Computed effective hole mass, effective electron mass and minimum direct gap of selected sheets that contain sulfur

Calculations with rev-vdW-DF2 in CP2K supplied the effective hole mass, effective electron mass and minimum direct gap shown below for 6 sheets that contain sulfur. All structures used here had first been relaxed with PBE+D3(BJ).

```
crystal	form	hole mass (mₑ)	electron mass (mₑ)	minimum direct gap (eV)
WSeS	3 layers	1.0	0.6	0.5
Hf2TiS6	single layer	0.2	0.5	0.6
ZrSeS	2 layers	0.2	0.4	1.2
PtS2	2 layers	0.5	0.4	1.2
W2MoSe3S3	2 layers	1.1	0.8	1.4
WS2	2 layers	0.9	0.6	1.9
```

A mean effective hole mass of 1.0 mₑ is found for the 3 crystals that contain tungsten, and one of 0.3 mₑ for the remainder. There is a general tendency for the effective electron mass to be larger in crystals with a larger effective hole mass. Compared with Hf2TiS6, PtS2 has the larger effective hole mass (0.5 mₑ against 0.2 mₑ) and yet the smaller effective electron mass (0.4 mₑ against 0.5 mₑ).